## Heat capacity at 300 K and lattice parameter c for crystals with the rutile structure that contain oxygen

Calculated values of heat capacity at 300 K and lattice parameter c for 6 crystals with the rutile structure that contain oxygen follow. Method: PET-OMAD-S. Program: UPET 0.3.1.

| crystal | isobaric heat capacity at 300 K (J/(K·mol of atoms)) | c (Å) |
|---|---|---|
| SnO2 | 19.0 | 3.21 |
| OsO2 | 18.1 | 3.18 |
| IrO2 | 17.3 | 3.15 |
| RuO2 | 18.0 | 3.10 |
| GeO2 | 17.5 | 2.88 |
| SiO2 | 14.3 | 2.68 |

A larger lattice parameter c mostly goes with a higher heat capacity at 300 K in this table. IrO2 has a larger lattice parameter c than RuO2 (3.15 Å against 3.10 Å). Its heat capacity at 300 K is nevertheless lower: 17.3 J/(K·mol of atoms) against 18.0 J/(K·mol of atoms).

SiO2 14.3 J/(K·mol of atoms), GeO2 17.5 J/(K·mol of atoms), SnO2 19.0 J/(K·mol of atoms): one element replaced down the group, the heat capacity at 300 K up at each step. Range of the heat capacity at 300 K: from 14.3 J/(K·mol of atoms) for SiO2 to 19.0 J/(K·mol of atoms) for SnO2.